We calculated the maximum zone-centre phonon frequency without LO shift, effective electron mass, band gap and minimum optical phonon frequency of 14 crystals of three elements with PBEsol, using VASP. The results are summarized in the table.

```
crystal,structure,"max. phonon at Γ, no LO shift (cm⁻¹)",electron mass (mₑ),band gap (eV),min. optical phonon at Γ (cm⁻¹)
Li5PO,F-43m,888.5,0.15,0.75,-195.3
Na2CdSe2,Ibam,201.0,0.17,1.26,44.2
GeSnO4,I4_1md,797.6,0.19,1.04,120.0
HfSn3O8,P-4m2,701.5,0.21,1.33,-51.2
K5AgSe3,P-62m,173.0,0.26,1.04,24.9
B6Sb5P,P31m,697.3,0.30,0.69,97.0
CsCdBr3,P6_3/mmc,184.1,0.30,2.85,20.4
LiAlO2,Pna2_1,806.1,0.46,4.93,189.2
Al2GaN3,I4/mmm,709.0,0.46,2.54,201.9
SnSiO4,F-43m,1081.0,0.48,2.97,-118.6
CaLa2S4,I-42d,287.1,0.53,1.93,91.8
LiH2N,I-4,3384.6,0.55,3.24,115.5
K2SiF6,Fm-3m,724.4,0.56,7.46,49.8
ZrTi3O8,C222,821.4,0.63,2.24,81.2
```

The effective electron mass ranges from 0.15 mₑ for Li5PO to 0.63 mₑ for ZrTi3O8. As a rule, the effective electron mass is larger where the band gap is larger, though the trend is not strict. One exception is LiAlO2. Its band gap of 4.93 eV is larger than the 2.24 eV of ZrTi3O8, but its effective electron mass, 0.46 mₑ, is smaller than that of ZrTi3O8, 0.63 mₑ. Na2CdSe2 and B6Sb5P likewise depart from the pattern. The band gap is larger for Na2CdSe2 (1.26 eV) than for B6Sb5P (0.69 eV), whereas the effective electron mass is smaller for Na2CdSe2 (0.17 mₑ) than for B6Sb5P (0.30 mₑ). In this table, a negative phonon frequency stands for an imaginary frequency. It means that the structure is not stable in this form.